Calculated values of mean nearest-neighbour distance, ionisation energy, surface energy and minimum direct gap are given below for 11 films that contain zinc. All calculations used PBEsol+D3(BJ) and were run in SIESTA 5.4.2.

```
crystal	crystal structure	film	mean nearest-neighbour distance (Å)	ionisation energy (eV)	surface energy (J/m²)	minimum direct gap (eV)
ZnCdO2(100)	Pmn2_1	8.5 Å	1.9938	5.6	1.394	0.9
ZnHgF4(100)	Cmmm	3.5 Å	2.1076	6.6	0.750	1.1
Zn2AsBr(11-20)	R3m	8.1 Å	2.4046	5.2	0.492	1.4
ZnCdSe2(11-20)	R3m	6.2 Å	2.4714	5.6	0.683	1.9
Mg4ZnO5(001)	Immm	14.8 Å	2.0649	4.3	3.063	1.9
ZnSe(110)	zinc blende	8.0 Å	2.4181	5.9	0.719	2.1
Zn3SeS2(100)	Imm2	9.6 Å	2.3136	6.0	0.822	2.5
ZnO(001)	rock salt	10.7 Å	2.1064	4.8	1.491	2.6
Zn3Cd2S5(11-20)	R3m	3.9 Å	2.3092	6.3	0.645	2.9
MgZnO2(110)	P4/mmm	12.7 Å	2.1029	4.4	1.555	2.9
CdZnS2(11-20)	P3m1	3.9 Å	2.3230	6.4	0.621	3.0
```

The minimum direct gap ranges from 0.9 eV for ZnCdO2(100) to 3.0 eV for CdZnS2(11-20). No clear trend links mean nearest-neighbour distance with minimum direct gap across these crystals. For the 3 entries that contain sulfur, the mean minimum direct gap is 2.8 eV. The remaining entries have a mean of 1.9 eV. A similar mean nearest-neighbour distance does not guarantee a similar minimum direct gap. ZnHgF4(100) (2.1076 Å) and MgZnO2(110) (2.1029 Å) have minimum direct gaps of 1.1 eV and 2.9 eV respectively.